For 9 crystals of space group I-4m2, the Fermi velocity and density of states near the Fermi level were calculated with LDA (VWN) using FLEUR, and the results are collected in the table below. These calculations start from structures that had already been relaxed with PBE. Note on the mean atomic mass: it follows from the composition and is not an output of the calculations.

```
crystal	mean atomic mass (u)	mean Fermi velocity (×10⁵ m/s)	DOS within 0.2 eV of the Fermi level (states/eV per atom)
SiGe	50.4	13.030	0.377
SiSn	73.4	12.138	0.424
GaSi	48.9	11.096	0.461
GeSn	95.7	12.065	0.462
SiPb	117.6	11.422	0.501
TaSi	104.5	6.137	0.537
GaSn	94.2	10.793	0.541
SnPb	163.0	11.727	0.587
MnFePt2	125.2	2.912	0.801
```

In terms of Fermi velocity, the extremes are SiGe (13.030 ×10⁵ m/s) and MnFePt2 (2.912 ×10⁵ m/s). Crystals with a higher Fermi velocity generally have a lower density of states near the Fermi level, although the trend is not without exceptions. SnPb and GaSi go against this tendency. SnPb has the higher Fermi velocity (11.727 ×10⁵ m/s against 11.096 ×10⁵ m/s), yet its density of states near the Fermi level is higher (0.587 states/eV per atom against 0.461 states/eV per atom). In the series SiGe 13.030 ×10⁵ m/s, SiSn 12.138 ×10⁵ m/s, SiPb 11.422 ×10⁵ m/s, where only one element changes down a group, the Fermi velocity falls at every step.